Calculated band gap, ionisation energy and electron affinity for single layers

For 6 single layers, band gap, ionisation energy and electron affinity were computed at the PBE+D3 level with ABINIT, as listed below. Before the calculations, each structure was relaxed using PBE+D3(BJ).

\begin{tabular}{lrrr}
\hline
crystal & band gap (eV) & ionisation energy (eV) & electron affinity (eV) \\
\hline
ZnCl2 & 4.3 & 7.7 & 3.420 \\
GaS & 2.6 & 6.3 & 3.751 \\
GaSe & 2.1 & 5.8 & 3.776 \\
BiSbI6 & 2.3 & 6.2 & 3.894 \\
GaInTe2 & 1.5 & 5.4 & 3.902 \\
InSe & 1.7 & 6.0 & 4.322 \\
\hline
\end{tabular}

Crystals with a larger band gap mostly have a higher ionisation energy as well. Counterexample: GaSe, band gap 2.1 eV, ionisation energy 5.8 eV, against InSe, band gap 1.7 eV, ionisation energy 6.0 eV. The band gap is larger for GaSe, the ionisation energy lower. Averaged over the 3 crystals that contain gallium, the ionisation energy is 5.8 eV. The remaining entries average 6.6 eV.